**Crystals of space group I-4m2 that contain nitrogen: lattice parameter a, minimum direct gap and density**

This page collects calculated lattice parameter a, minimum direct gap and density for 6 crystals of space group I-4m2 that contain nitrogen. The calculations used LDA as implemented in ABINIT. The column for mean atomic mass is taken from the formula of each crystal rather than calculated.

| crystal | a (Å) | minimum direct gap (eV) | mean atomic mass (u) | density (g/cm³) |
|---|---|---|---|---|
| Al2InN3 | 3.20 | 1.959 | 35.13 | 5.02 |
| Al3As2N | 3.70 | 0.286 | 40.80 | 3.95 |
| ScAl2N3 | 3.17 | 2.389 | 23.49 | 3.44 |
| Al2GaN3 | 3.10 | 3.492 | 27.62 | 4.39 |
| Al2InP2N | 3.71 | 0.331 | 40.79 | 3.94 |
| Al3P2N | 3.60 | 0.804 | 26.15 | 2.71 |

There is a general tendency for the lattice parameter a to be smaller in crystals where the minimum direct gap is larger. Al2InP2N goes against this tendency. Its minimum direct gap is larger than that of Al3As2N (0.331 eV against 0.286 eV), yet its lattice parameter a is larger (3.71 Å against 3.70 Å).